The following table contains shear modulus, electronic permittivity and Debye temperature for 8 crystals that contain nitrogen. The values were calculated with the unnamed plane-wave code at the PBE level.

| crystal | structure | shear modulus (GPa) | electronic relative permittivity | elastic Debye temperature (K) |
|---|---|---|---|---|
| B3PN2 | Cmc2_1 | 251.4 | 6.70 | 1448.36 |
| AlBN2 | P3m1 | 142.8 | 4.81 | 1076.33 |
| Sc4InN5 | C2/m | 130.3 | 9.88 | 729.07 |
| Sc2AlGaN4 | Cm | 123.5 | 8.69 | 763.80 |
| YSc3InN5 | R3m | 117.9 | 10.36 | 661.68 |
| Ga3AlN4 | Pm | 107.7 | 5.56 | 661.30 |
| GaN | wurtzite | 104.2 | 6.02 | 609.99 |
| ScGa2N3 | P6_3mc | 68.6 | 6.44 | 531.94 |

The highest electronic permittivity in the table is found for YSc3InN5 (10.36), the lowest for AlBN2 (4.81). Within this set of crystals, the electronic permittivity shows no evident dependence on the shear modulus. Averaged over the 4 crystals that contain scandium, the electronic permittivity is 8.84. For the other crystals the average is 5.77.